### Summary of net spin moments per atom in crystals that contain copper

For 8 crystals that contain copper, net spin moments per atom were calculated with PBEsol in FLEUR MaX-R8.1 and are tabulated below. These calculations use structures relaxed with LDA. The mean atomic mass is taken from the formula rather than computed. These calculations say nothing about whether all of the crystals can be made. Some are known only on paper.

| crystal | structure | mean atomic mass (u) | net moment per atom (μB) |
|---|---|---|---|
| Al7CoCu4Ir4 | Cmm2 | 79.43 | 0.1 |
| MnCuP | Pnma | 49.82 | 0.4 |
| CoNiCu2 | P4mm | 61.18 | 0.5 |
| CoNi2Cu | Cmmm | 59.97 | 0.6 |
| CoNiCuPt | Pmmm | 94.06 | 0.7 |
| Mn6ZnCuN2 | P4/mmm | 48.66 | 0.7 |
| Er2Al3Cu | R-3m | 79.84 | 0.8 |
| Co4Ni3Cu | Pmmm | 59.42 | 1.1 |

Of all entries, Co4Ni3Cu has the largest net spin moment per atom, at 1.1 μB, and Al7CoCu4Ir4 the smallest, at 0.1 μB. No clear link between the mean atomic mass and the net spin moment per atom appears here.